**Density and volume per atom of crystals of three elements: calculated values**

We calculated the density and volume per atom of 14 crystals of three elements with Stillinger-Weber, running LAMMPS, and the values are set out in the table below. The mean atomic mass was not a result of the calculations. It followed directly from the formula.

```
crystal    structure  mean atomic mass (u)  density (g/cm³)  volume per atom (Å³)
Zn3SeS2         P3m1                  56.5              4.5                20.876
Zn5Se2S3          C2                  58.1              4.6                21.200
ZnCd4S5         Imm2                  67.5              4.7                23.743
Zn6TeSe5        P3m1                  76.2              5.3                23.837
Cd8Te3Se5       P3m1                 104.8              5.8                29.942
Cd5Te3Se2         Cm                 110.3              5.8                31.347
Cd3Hg2S5       I-4m2                  89.9              6.0                24.953
CdHgS2        Pmc2_1                  94.3              6.3                24.982
Cd3HgTe4       P-43m                 131.0              6.4                33.910
Cd3Hg2Se5      I-4m2                 113.3              6.8                27.867
ZnHg2Te3        Imm2                 141.6              7.4                31.814
ZnHg3Te4       P-4m2                 147.2              7.6                32.269
ZnHg3Se4        P3m1                 122.9              7.7                26.626
Hg4Te3Se       P-43m                 158.0              8.1                32.249
```

The mean atomic mass and the density went largely together: a higher mean atomic mass usually came with a higher density. An exception was found in Cd5Te3Se2 and CdHgS2. Although the mean atomic mass was higher for Cd5Te3Se2 (110.3 u) than for CdHgS2 (94.3 u), the density of Cd5Te3Se2 was lower: 5.8 g/cm³ against 6.3 g/cm³.

Although the atoms of Cd5Te3Se2 were heavier on average than those of CdHgS2, Cd5Te3Se2 had the lower density. This was because each atom occupied more space, 31.347 Å³ compared with 24.982 Å³, and density is mean atomic mass over volume per atom. The values of the density spanned the range between Zn3SeS2, with 4.5 g/cm³, and Hg4Te3Se, with 8.1 g/cm³. The mean density was 7.0 g/cm³ for the 8 crystals that contain mercury and 5.1 g/cm³ for the others.